Calculated values, r2SCAN+SOC in the unnamed code: distance to the site's neighbours, change in volume per atom, substitution energy and density of states near the Fermi level for 9 point defects in crystals that contain copper, one row per crystal.

\begin{tabular}{lrrrrrr}
\hline
crystal & crystal structure & defect & mean distance to neighbours (Å) & change in volume (\%) & substitution energy (eV) & DOS within 0.4 eV of the Fermi level (states/eV per atom) \\
\hline
TiAlCu2 & Heusler & Ga-doped, cell of 32 atoms & 2.60 & -0.11 & 0.28 & 0.421 \\
Cu3Pd & Cu3Au type & Au-doped, cell of 32 atoms & 2.62 & 0.55 & 0.05 & 0.311 \\
BaCu6As2 & P4/mmm & Ge-doped, cell of 36 atoms & 2.44 & 0.15 & 0.87 & 0.296 \\
CuAu & P4/mmm & Cd-doped, cell of 32 atoms & 2.77 & 0.45 & 0.12 & 0.281 \\
CuSn & NiAs type & Ga-doped, cell of 32 atoms & 2.62 & -1.24 & 0.00 & 0.278 \\
LaCuO3 & R-3c & Ag-doped, cell of 40 atoms & 2.07 & 2.32 & 2.16 & 0.243 \\
Al3Cu2 & P-3m1 & Si-doped, cell of 30 atoms & 2.46 & -0.27 & 1.06 & 0.242 \\
SrCuO2 & P4/mmm & Ga-doped, cell of 32 atoms & 1.92 & 0.79 & -1.76 & 0.153 \\
CaCuO2 & P4/mmm & Ga-doped, cell of 32 atoms & 1.89 & 0.87 & -1.66 & 0.150 \\
\hline
\end{tabular}

I get the lowest density of states near the Fermi level for Ga-doped CaCuO2 (0.150 states/eV per atom) and the highest density of states near the Fermi level for Ga-doped TiAlCu2 (0.421 states/eV per atom). On the whole the density of states near the Fermi level goes up with the distance to the site's neighbours, with some exceptions.

One exception is Cd-doped CuAu: its distance to the site's neighbours is larger than that of Ga-doped TiAlCu2 (2.77 Å against 2.60 Å), yet its density of states near the Fermi level is lower (0.281 states/eV per atom against 0.421 states/eV per atom). Mean density of states near the Fermi level: 0.182 states/eV per atom over the 3 crystals that contain oxygen, 0.305 states/eV per atom over all others. For Ga-doped TiAlCu2 and Au-doped Cu3Pd the distance to the site's neighbours is almost the same (2.60 Å, 2.62 Å). The density of states near the Fermi level is not: 0.421 states/eV per atom for Ga-doped TiAlCu2, 0.311 states/eV per atom for Au-doped Cu3Pd.